This record gives calculated mean nearest-neighbour distance and surface energy for 10 films that contain silicon. The calculations were run in UPET with PET-OMat-S.

\begin{tabular}{lrrrr}
\hline
crystal & crystal structure & film & mean nearest-neighbour distance (Å) & surface energy (J/m²) \\
\hline
WSi2(001) & I4/mmm & 11.7 Å & 2.57 & 2.3 \\
VReSi4(100) & C2/m & 11.6 Å & 2.53 & 2.2 \\
NiPtSiGe(110) & P4mm & 9.4 Å & 2.42 & 0.7 \\
NiRuSi4(100) & C2/m & 12.5 Å & 2.35 & 1.2 \\
CoMoSi(110) & half-Heusler & 5.9 Å & 2.34 & 1.9 \\
NiSi2(111) & fluorite & 9.4 Å & 2.33 & 1.1 \\
CoNiSi2(010) & Pmc2\_1 & 5.7 Å & 2.23 & 2.9 \\
Si2GeC(11-20) & P6\_3mc & 3.4 Å & 1.94 & 0.4 \\
WSiC2(11-20) & P6\_3mc & 6.2 Å & 1.89 & 1.9 \\
SiC(100) & C2/m & 14.9 Å & 1.74 & 1.4 \\
\hline
\end{tabular}

The mean nearest-neighbour distance and the surface energy appeared unrelated for this set. The mean nearest-neighbour distance ranged from 1.74 Å for SiC(100) to 2.57 Å for WSi2(001).